The table below lists the elastic constant C12, lattice parameter a, minimum optical phonon frequency and elastic constant C44 of 14 crystals with the Heusler structure, as calculated with PET-OMat-S in UPET 0.3.1.

| crystal | C12 (GPa) | a (Å) | min. optical phonon at Γ (cm⁻¹) | C44 (GPa) |
|---|---|---|---|---|
| Co2NiGe | 192.7 | 5.664 | 181 | 124.05 |
| NaLi2P | 24.4 | 6.244 | 180 | 29.59 |
| Mn2MoSi | 188.3 | 5.780 | 169 | 99.14 |
| Ni2CuAg | 149.7 | 5.888 | 163 | 83.58 |
| NbV2W | 164.2 | 6.249 | 158 | 14.12 |
| Ni2PdSn | 160.1 | 6.094 | 147 | 84.37 |
| CuAgPd2 | 129.7 | 6.239 | 135 | 67.01 |
| Ga2CoCu | 129.3 | 5.894 | 121 | 67.89 |
| Mn2CrSn | 19.1 | 6.066 | 119 | 58.14 |
| Zr2HfAl | 97.7 | 6.948 | 111 | 51.96 |
| NiRuGe2 | 157.3 | 6.037 | 107 | 11.52 |
| CoAg2Pb | 82.6 | 6.734 | 80 | 16.76 |
| In2NiAg | 63.4 | 6.615 | 79 | 20.59 |
| LiSnPb2 | 42.0 | 7.620 | 56 | 8.28 |

Among these crystals, Co2NiGe has the highest minimum optical phonon frequency and LiSnPb2 the lowest. A general tendency may be observed here: the higher the elastic constant C44, the higher, as a rule, the minimum optical phonon frequency. The tendency does not hold in every case. Compare Ni2PdSn and NaLi2P: the former has the higher elastic constant C44 (84.37 GPa against 29.59 GPa), but its minimum optical phonon frequency is lower (147 cm⁻¹ against 180 cm⁻¹). Consider, too, Mn2CrSn and NbV2W. Here Mn2CrSn has the higher elastic constant C44, 58.14 GPa against 14.12 GPa, while its minimum optical phonon frequency of 119 cm⁻¹ is lower than that of NbV2W (158 cm⁻¹).